This memo covers 15 crystals that contain praseodymium. For each, degree of spin polarisation near the Fermi level, formation energy and maximum atomic spin moment were calculated with PBEsol, using VASP.

```
crystal,structure,degree of spin polarisation (%),formation energy (eV/atom),max. spin moment of an atom (μB)
Pr2O3,P-3m1,100,-3.4350,1.86
Pr2MgSnO6,P4/mmm,100,-2.6174,1.92
Pr2SO2,P-3m1,100,-3.1425,1.85
Pr2ZnO4,I4/mmm,98,-2.8246,1.82
Pr2AuO4,I4/mmm,97,-2.4693,1.81
PrBi2ClO4,P4/mmm,97,-2.0641,1.74
Pr2CuO4,I4/mmm,96,-2.7612,1.69
Pr2NiO4,I4/mmm,95,-2.8036,1.62
PrB6,Pm-3m,91,-0.5076,2.01
Pr2SnPb2,P4/mbm,85,-0.4436,2.12
CePrH4,R-3m,84,-0.5623,2.00
Pr2Au2Sn,P4/mbm,82,-0.7610,2.01
Pr2MnN2Cl2,I4/mmm,82,-1.5959,2.46
PrNi2B2C,I4/mmm,72,-0.5029,1.72
PrFeS3,cubic perovskite,49,-1.0068,2.23
```

Pr2SnPb2 has the highest formation energy in the table, at -0.4436 eV/atom. Pr2O3 has the lowest, at -3.4350 eV/atom. In most cases, a higher degree of spin polarisation near the Fermi level goes with a lower formation energy. Pr2SnPb2 and PrFeS3 go against this. Pr2SnPb2 has the higher degree of spin polarisation near the Fermi level (85 % against 49 %), yet its formation energy is higher: -0.4436 eV/atom against -1.0068 eV/atom. The 8 crystals that contain oxygen have a mean formation energy of -2.7647 eV/atom. The others average -0.7686 eV/atom. Caveat: a calculated result does not mean the crystal can be made. Some of these crystals exist only on paper.